Crystals of space group R32: calculated band gaps

For 14 crystals of space group R32, we calculated the band gaps with LDA, using SIESTA, and the results are collected in the table below. The crystal structures used here had been relaxed beforehand with a different method, PBEsol. The mean atomic mass listed here is fixed by the formula and is therefore not an outcome of the calculations. It should be kept in mind that the calculations say nothing about whether each of these crystals can actually be made, and some are known only on paper.

| crystal | mean atomic mass (u) | band gap (eV) |
|---|---|---|
| Cr3Pt2W3 | 137.21 | 0.0 |
| Zr3Nb3Hg2 | 119.20 | 0.0 |
| In5Sn | 115.47 | 0.0 |
| InBiO3 | 74.36 | 1.7 |
| YAlSe3 | 70.56 | 1.0 |
| SrHfGa2O6 | 50.16 | 3.3 |
| SrAl2SnO6 | 35.63 | 0.7 |
| MnZnO3 | 33.66 | 1.0 |
| SrZrAl2O6 | 32.88 | 3.5 |
| YAl2GaO6 | 30.86 | 2.6 |
| VMnO3 | 30.78 | 0.0 |
| AlGaO3 | 28.94 | 4.0 |
| SrTiAl2O6 | 28.54 | 1.9 |
| ScAlO3 | 23.99 | 4.3 |

The mean atomic mass and the band gap largely run against each other, so a higher mean atomic mass mostly comes with a smaller band gap. An exception is InBiO3: its mean atomic mass is higher than that of VMnO3 (74.36 u against 30.78 u), yet its band gap is larger (1.7 eV against 0.0 eV). Another case that runs against the trend involves SrZrAl2O6 and SrTiAl2O6. Although the mean atomic mass of SrZrAl2O6 is higher (32.88 u versus 28.54 u), its band gap (3.5 eV) is larger than that of SrTiAl2O6 (1.9 eV). YAl2GaO6 and VMnO3 have nearly the same mean atomic mass (30.86 u and 30.78 u), but their band gap differs clearly, at 2.6 eV and 0.0 eV.